Here you will find 6 point defects in crystals that contain selenium together with their density of states near the Fermi level and distance to the site's neighbours. Every value comes from a PBEsol calculation run in CP2K.

```
crystal   crystal structure                      defect  DOS within 0.4 eV of the Fermi level (states/eV per atom)  mean distance to neighbours (Å)
Cd2SnSe3              P-3m1  Sb-doped, cell of 24 atoms                                                       0.13                           2.9325
AgSnSe2                R-3m  In-doped, cell of 28 atoms                                                       0.28                           2.8387
NbWSe4                    –             16.7% Bi, sheet                                                       0.43                           2.8269
LaY3Se4               Pm-3m  Lu-doped, cell of 32 atoms                                                       0.50                           2.7725
GeSnSe4                   –               25% Sb, sheet                                                       0.25                           2.7410
NbSeS                     –              14.3% P, sheet                                                       0.68                           2.4748
```

As a rule of thumb for this set, the larger the distance to the site's neighbours, the lower the density of states near the Fermi level, with some exceptions. An example that goes the other way: the distance to the site's neighbours of NbWSe4 with 16.7% Bi (2.8269 Å) is larger than that of GeSnSe4 with 25% Sb (2.7410 Å), and still NbWSe4 with 16.7% Bi has a higher density of states near the Fermi level, 0.43 states/eV per atom compared with 0.25 states/eV per atom. Of the crystals in the table, 3 contain tin. Their mean density of states near the Fermi level is 0.22 states/eV per atom, while the rest average 0.54 states/eV per atom.